Calculated mean nearest-neighbour distance, band gap and density of crystals of space group P-3m1

For 6 crystals of space group P-3m1, the table gives the mean nearest-neighbour distance, band gap and density as calculated with PBE+D4 in VASP. We take the mean atomic mass from the formula, so it does not depend on the calculations.

| crystal | mean nearest-neighbour distance (Å) | band gap (eV) | density (g/cm³) | mean atomic mass (u) |
|---|---|---|---|---|
| ZnH2O2 | 1.2056 | 2.5 | 4.061 | 19.9 |
| AlBN2 | 1.6556 | 2.0 | 2.275 | 16.5 |
| GaInCu2O4 | 1.9138 | 0.4 | 6.242 | 47.0 |
| ZnCd5O6 | 2.3224 | 0.0 | 7.855 | 60.3 |
| AlBP2 | 2.1083 | 0.0 | 2.916 | 24.9 |
| AlBAs2 | 2.1715 | 0.0 | 4.476 | 46.9 |

With 2.3224 Å, ZnCd5O6 tops the table in mean nearest-neighbour distance, and ZnH2O2 comes last with 1.2056 Å. The mean nearest-neighbour distance and the band gap run in opposite directions, with a larger mean nearest-neighbour distance generally going with a smaller band gap. Along AlBN2 1.6556 Å, AlBP2 2.1083 Å, AlBAs2 2.1715 Å, one element descends its group and the mean nearest-neighbour distance rises with each step. PBE+D4 usually underestimates band gaps relative to measurement.